This table holds density, mean nearest-neighbour distance and formation energy for 14 crystals that contain selenium, each obtained from PET-OMAD-S calculations run in UPET.

| crystal | structure | density (g/cm³) | mean nearest-neighbour distance (Å) | formation energy (eV/atom) |
|---|---|---|---|---|
| GeBiSbSe4 | I-4m2 | 6.589 | 2.7985 | -0.201 |
| Zn2Hg2TeSe3 | Pm | 6.938 | 2.5152 | -0.365 |
| Pb4TeSeS2 | Cmmm | 8.020 | 3.0206 | -0.461 |
| Sn2PbSe3 | P-3m1 | 6.986 | 2.9853 | -0.472 |
| Cd4PbSe2S3 | I4mm | 6.830 | 2.6734 | -0.474 |
| SnPb3Se4 | P4/mmm | 7.846 | 3.0133 | -0.506 |
| Pb2SeS | P4/nmm | 8.049 | 2.9510 | -0.533 |
| Pb2SeS | Fd-3m | 8.064 | 2.9821 | -0.537 |
| Zn5CdSe6 | P3m1 | 5.427 | 2.4543 | -0.640 |
| Zn5TeSeS3 | C222 | 4.879 | 2.3815 | -0.682 |
| Na2Cd3SeS3 | R3m | 4.070 | 2.6040 | -0.701 |
| Zn4SeS3 | P3m1 | 4.535 | 2.3317 | -0.781 |
| Mg3CdSe3S | R3m | 3.670 | 2.5129 | -1.088 |
| Mg3ZnSe2S2 | I4/mmm | 4.062 | 2.6275 | -1.133 |

Crystals with a higher density mostly have a higher formation energy as well. Counterexample: Pb2SeS (Fd-3m), density 8.064 g/cm³, formation energy -0.537 eV/atom, against GeBiSbSe4, density 6.589 g/cm³, formation energy -0.201 eV/atom. The density is higher for Pb2SeS (Fd-3m), the formation energy lower. Pb2SeS (P4/nmm) is another exception. Its density is higher than that of Zn2Hg2TeSe3 (8.049 g/cm³ against 6.938 g/cm³), yet its formation energy is lower than that of Zn2Hg2TeSe3 (-0.533 eV/atom against -0.365 eV/atom).